## Table of band gaps for crystals that contain sodium

The values below are band gaps of 13 crystals that contain sodium, computed with G0W0@PBE as implemented in VASP 6.6.1. These calculations start from structures relaxed with another method, PBEsol. The mean atomic mass requires no calculation beyond the formula itself.

| crystal | structure | band gap (eV) | mean atomic mass (u) |
|---|---|---|---|
| NaTaN2 | R-3m | 1.992 | 58.0 |
| NaSbS2 | R-3m | 1.551 | 52.2 |
| NaSrP | P-62m | 2.147 | 47.2 |
| RbNaS | P4/nmm | 4.093 | 46.8 |
| Na2MgSe2 | P-4m2 | 3.862 | 45.6 |
| NaZnP | P4/nmm | 1.656 | 39.8 |
| NaNbO3 | P4/mbm | 2.691 | 32.8 |
| NaS | P6_3/mmc | 2.957 | 27.5 |
| Na3LiS4 | P-6m2 | 2.794 | 25.5 |
| NaLiCl2 | P4/mmm | 8.304 | 25.2 |
| KNaPdH4 | I-4m2 | 4.042 | 24.6 |
| Na4HF3 | Pm-3m | 8.957 | 18.7 |
| KNaH2 | P4/mmm | 4.739 | 16.0 |

As a tendency, mean atomic mass and band gap move in opposite directions across these crystals. RbNaS has a higher mean atomic mass than Na3LiS4 (46.8 u against 25.5 u), yet its band gap is larger: 4.093 eV against 2.794 eV. Another counterexample is found in NaSrP and NaZnP. With 47.2 u, NaSrP has a higher mean atomic mass than NaZnP with 39.8 u, while its band gap (2.147 eV) is larger than that of NaZnP (1.656 eV). The mean band gap is 5.913 eV among the 3 crystals that contain hydrogen and 3.205 eV among the others. In mean atomic mass, Na3LiS4 and NaLiCl2 are close, at 25.5 u and 25.2 u, yet in band gap they are well apart, at 2.794 eV and 8.304 eV.